Calculations with PBE in the unnamed code give the minimum direct gap, effective hole mass and mean nearest-neighbour distance of the 9 crystals of space group Cm shown in the table.

```
crystal,minimum direct gap (eV),hole mass (mₑ),mean nearest-neighbour distance (Å)
Al5GaN6,3.561,0.7,1.907
MgSnBi2O6,3.131,1.6,2.049
Sc2AlGaInN5,2.004,0.5,2.106
Ga6AsP5,1.035,0.2,2.334
Zn5HgSe2S4,0.810,0.3,2.401
Al3Ga3As4P2,1.299,0.2,2.418
ZnHgS2,0.476,0.2,2.434
AlGa2InSe6,0.471,0.8,2.467
Zn3CdTe2SeS,0.662,0.2,2.513
```

Zn3CdTe2SeS has the largest mean nearest-neighbour distance in the table, at 2.513 Å, and Al5GaN6 the smallest, at 1.907 Å. Crystals with a larger mean nearest-neighbour distance generally have a smaller minimum direct gap. Although the mean nearest-neighbour distance of Al3Ga3As4P2 is larger than that of Ga6AsP5 (2.418 Å against 2.334 Å), its minimum direct gap is larger (1.299 eV against 1.035 eV).